Static permittivity, minimum optical phonon frequency and maximum zone-centre phonon frequency without LO shift computed for crystals of space group I-42m that contain sulfur

The following data cover 12 crystals of space group I-42m that contain sulfur. For each crystal they give the static permittivity, minimum optical phonon frequency and maximum zone-centre phonon frequency without LO shift, calculated with PBEsol in VASP 6.6.1.

```
crystal    static relative permittivity  min. optical phonon at Γ (cm⁻¹)  max. phonon at Γ, no LO shift (cm⁻¹)
Be2InCuS4                           9.6                            106.4                                   549
ZnGa2S4                             9.5                            101.5                                   361
Zn2GaCuS4                           9.8                             87.6                                   350
Zn2AlCuS4                           8.9                             87.2                                   430
Mg2AlCuS4                           7.6                             86.9                                   420
BeCd3S4                             9.5                             60.3                                   507
Na2CdSiS4                           7.1                             59.4                                   525
K2CdSiS4                            7.2                             46.9                                   518
ScGaAg2S4                          10.0                             43.2                                   343
LiAg2PS4                            9.1                             38.0                                   496
CsAg2PS4                            9.7                             27.9                                   509
RbAg2PS4                            9.6                             27.1                                   513
```

- The minimum optical phonon frequency ranges from 27.1 cm⁻¹ for RbAg2PS4 to 106.4 cm⁻¹ for Be2InCuS4.
- Within this table, the minimum optical phonon frequency and the maximum zone-centre phonon frequency without LO shift show no evident correlation.
- The mean minimum optical phonon frequency is 34.0 cm⁻¹ over the 4 crystals that contain silver. Over all other crystals it is 79.5 cm⁻¹.